Collected below are the effective electron mass, band gap and volume per atom of 8 crystals that contain zinc, obtained from PBE calculations carried out with VASP 6.6.1. In general, the band gaps from PBE come out smaller than measured values.

| crystal | structure | electron mass (mₑ) | band gap (eV) | volume per atom (Å³) |
|---|---|---|---|---|
| Mg2ZnSiO5 | Cmme | 0.33 | 2.407 | 10.8 |
| Mg2Zn2SiGeO8 | Cm | 0.33 | 2.605 | 11.2 |
| MnZnF4 | I4_1/a | 0.46 | 1.590 | 12.2 |
| Sc2Zn2O5 | P6_3/mmc | 0.33 | 2.459 | 12.6 |
| Zn4SeS3 | R3m | 0.15 | 1.442 | 21.0 |
| Y3ZnTlAs4 | P-43m | 0.71 | 1.017 | 32.8 |
| Mg4ZnHg3Te6Se2 | Cm | 0.08 | 0.620 | 32.8 |
| K4ZnP2 | R-3m | 0.27 | 0.947 | 35.0 |

Broadly speaking, volume per atom and band gap move in opposite directions: the crystals whose volume per atom is larger mostly show a smaller band gap. The tendency is not without exceptions. Thus Mg2Zn2SiGeO8 has a larger volume per atom than Mg2ZnSiO5 (11.2 Å³ against 10.8 Å³), yet its band gap is larger: 2.605 eV compared with 2.407 eV.